I calculated the mean nearest-neighbour distance and density of 9 crystals of space group Pmn2_1 with PBE+D3(BJ) in SIESTA 5.4.2 and list the results in the table below. Unlike the other columns, the mean atomic mass requires no calculation and is derived from the formula alone.

| crystal | mean nearest-neighbour distance (Å) | mean atomic mass (u) | density (g/cm³) |
|---|---|---|---|
| Bi2IClO2 | 2.5102 | 102.1 | 7.641 |
| AlBAs2 | 2.1790 | 46.9 | 4.293 |
| Bi2S2ICl | 2.8043 | 107.4 | 6.599 |
| AlInAs2 | 2.5068 | 72.9 | 4.689 |
| GaAlAs2 | 2.4686 | 61.6 | 4.399 |
| MgZnO2 | 1.9627 | 30.4 | 3.993 |
| In2AsN | 2.3134 | 79.6 | 6.103 |
| GaInSe2 | 2.5342 | 85.6 | 5.163 |
| Bi2Se2ICl | 2.8900 | 123.0 | 6.951 |

Crystals with a higher mean atomic mass tend to have a higher density as well. Compare Bi2S2ICl and Bi2IClO2. The mean atomic mass of Bi2S2ICl is higher (107.4 u against 102.1 u), but its density is lower (6.599 g/cm³ against 7.641 g/cm³), contrary to the tendency. I find Bi2S2ICl less dense than Bi2IClO2 despite its heavier atoms. The reason is the volume per atom, 27.03 Å³ for Bi2S2ICl against 22.18 Å³ for Bi2IClO2, since density is the mean atomic mass divided by that volume. The 3 crystals that contain chlorine have a mean density of 7.064 g/cm³, against 4.773 g/cm³ for the rest. In terms of density, Bi2IClO2 (7.641 g/cm³) and MgZnO2 (3.993 g/cm³) mark the two ends of the set.